Calculated maximum atomic spin moment and density of crystals of four elements

Each of the 15 crystals of four elements in the table was calculated with PBEsol using VASP 6.6.1, and the columns give their maximum atomic spin moment and density.

| crystal | max. spin moment of an atom (μB) | density (g/cm³) |
|---|---|---|
| ScAlFe2O6 (R3) | 3.6 | 4.7 |
| Fe7CoNi5Pd (P4mm) | 2.7 | 9.1 |
| Al2InFe3Co6 (Immm) | 2.7 | 8.2 |
| MgCr2NiO8 (C2/m) | 1.4 | 3.8 |
| Fe2CoNiB2 (Pma2) | 1.7 | 8.1 |
| ReWPb2O6 (Fm-3m) | 0.3 | 11.6 |
| MnAlFeAu (F-43m) | 3.1 | 10.3 |
| EuInCdPd (F-43m) | 6.5 | 9.3 |
| Al2Co2NiPt (P-4m2) | 1.8 | 7.8 |
| Co2NiSn2S2 (C2/m) | 0.1 | 7.5 |
| Fe2SnPbO6 (Fm-3m) | 2.7 | 8.1 |
| Cs2NaMnF6 (Fm-3m) | 3.6 | 4.7 |
| K3NaCrCl6 (R-3m) | 3.6 | 2.2 |
| MnNiSbI (P3m1) | 3.4 | 7.5 |
| HfNbV2O8 (C222) | 1.4 | 5.7 |

The density ranges from 2.2 g/cm³ for K3NaCrCl6 to 11.6 g/cm³ for ReWPb2O6. If the crystals are sorted by density, their maximum atomic spin moment shows no clear pattern.